Crystals with the antifluorite structure: effective electron mass and volume per atom

Listed here are 6 crystals with the antifluorite structure with their effective electron mass and volume per atom, as calculated with PBE in GPAW.

```
crystal	electron mass (mₑ)	volume per atom (Å³)
K2Se	0.325	38.4
K2S	0.363	34.6
Rb2Te	0.303	52.8
Li2O	0.700	8.5
K2Te	0.303	46.0
Rb2Se	0.317	44.4
```

In the series K2S 0.363 mₑ, K2Se 0.325 mₑ, K2Te 0.303 mₑ a single element is replaced by the next one down its group each time, and each replacement lowers the effective electron mass. On the whole, the volume per atom is smaller where the effective electron mass is larger.